**Calculated substitution energy, density of states near the Fermi level and change in volume per atom of point defects in crystals that contain ruthenium**

Table 1 gives calculated values of substitution energy, density of states near the Fermi level and change in volume per atom for 11 point defects in crystals that contain ruthenium. The calculations used PBEsol and were run in the unnamed code.

| crystal | crystal structure | defect | substitution energy (eV) | DOS within 0.4 eV of the Fermi level (states/eV per atom) | change in volume (%) |
|---|---|---|---|---|---|
| Al2CuRu | P4/mmm | Si-doped, cell of 32 atoms | 0.17 | 0.298 | -0.5 |
| Ru | hcp | V-doped, cell of 36 atoms | -0.57 | 0.809 | -0.1 |
| Ga4Ru3 | C2/m | Al-doped, −0.5% biaxial strain in the (100) plane, cell of 35 atoms | -0.18 | 0.715 | 0.0 |
| RuSi | CsCl type | Cu-doped, cell of 32 atoms | 2.49 | 0.228 | 0.0 |
| Rh2Ru5 | C2/m | Ir-doped, cell of 35 atoms | -0.13 | 1.037 | 0.1 |
| Pt3Ru2 | R-3m | Ag-doped, cell of 35 atoms | 0.28 | 1.028 | 0.2 |
| ThRu2 | I4_1/amd | Pt-doped, +1% biaxial strain in the (001) plane, cell of 24 atoms | -1.32 | 1.088 | 0.3 |
| NbAlRu2 | Heusler | Cd-doped, cell of 32 atoms | 2.44 | 0.266 | 1.0 |
| Ti4NbRu5 | P4/m | Hf-doped, cell of 30 atoms | 0.22 | 0.441 | 1.1 |
| IrRuSi2 | P4/mmm | In-doped, cell of 32 atoms | 3.62 | 0.659 | 2.4 |
| RuO3 | P6_322 | S-doped, cell of 24 atoms | 0.74 | 0.492 | 3.9 |

Across the table, the substitution energy is highest for In-doped IrRuSi2 and lowest for Pt-doped ThRu2. The two values are 3.62 eV and -1.32 eV. In most cases, a higher density of states near the Fermi level goes with a lower substitution energy. The trend does not hold for In-doped IrRuSi2 relative to Si-doped Al2CuRu. The density of states near the Fermi level is higher for In-doped IrRuSi2 (0.659 states/eV per atom) than for Si-doped Al2CuRu (0.298 states/eV per atom). The substitution energy of In-doped IrRuSi2 (3.62 eV) is nonetheless higher than that of Si-doped Al2CuRu (0.17 eV).

The defects are neutral. Their energies refer to atoms exchanged with the pure elements.